**Films with (010) faces: surface energy and mean nearest-neighbour distance**

Calculations with PET-MAD-S 1.6 in UPET gave the surface energy and mean nearest-neighbour distance of 13 films with (010) faces, which are collected in this table.

```
crystal           crystal structure    film  surface energy (J/m²)  mean nearest-neighbour distance (Å)
CaPbF4(010)                  P2_1/m   3.8 Å                  0.338                                 2.27
Al2In2As3P(010)                  Cm  10.2 Å                  0.663                                 2.46
Ga2In3As2P3(010)                 Cm   6.2 Å                  0.718                                 2.43
AlGa2InP4(010)                   Cm   5.9 Å                  0.812                                 2.35
LiC(010)                       Immm  12.1 Å                  0.959                                 1.72
ZrTiO4(010)                P2_12_12   5.1 Å                  1.180                                 1.87
Cu3Pt(010)                     C2/m   5.4 Å                  1.968                                 2.48
W3MoSi8(010)                   Immm   7.9 Å                  2.140                                 2.54
TaNbP2(010)                    Imm2  10.0 Å                  2.772                                 2.48
NbW(010)                       Cmmm  11.2 Å                  2.796                                 2.74
TaIrSi(010)                    Pnma   7.6 Å                  2.929                                 2.45
Ta2W2Mo(010)                   Fmm2   9.1 Å                  2.994                                 2.71
W5Mo(010)                      Cmmm   6.7 Å                  3.436                                 2.68
```

In most cases, a larger mean nearest-neighbour distance went with a higher surface energy. The tendency did not hold for Al2In2As3P(010) and ZrTiO4(010). Al2In2As3P(010) had a mean nearest-neighbour distance of 2.46 Å and a surface energy of 0.663 J/m², while ZrTiO4(010) had 1.87 Å and 1.180 J/m², so the larger mean nearest-neighbour distance came with the lower surface energy. For Al2In2As3P(010) the mean nearest-neighbour distance was 2.46 Å and the surface energy 0.663 J/m². For TaIrSi(010) the mean nearest-neighbour distance was almost the same, 2.45 Å, while the surface energy was clearly different, 2.929 J/m².